Results for crystals of space group R-3m that contain palladium: lattice parameter a and Fermi velocity

The following table gives calculated values for 6 crystals of space group R-3m that contain palladium: the lattice parameter a and Fermi velocity, obtained with vdW-DF-cx in SIESTA.

```
crystal  a (Å)  mean Fermi velocity (×10⁵ m/s)
AuPd     2.838                             5.3
PdRhO2   3.020                             4.8
PdIrO2   3.117                             3.0
CoPdO2   2.819                             4.3
ZnPd     2.835                             8.1
PdRuO2   2.831                             3.3
```

With 3.117 Å, the lattice parameter a of PdIrO2 is the largest in the table. The lattice parameter a of CoPdO2, 2.819 Å, is the smallest. Comparing the lattice parameter a with the Fermi velocity, no clear pattern appears in these data.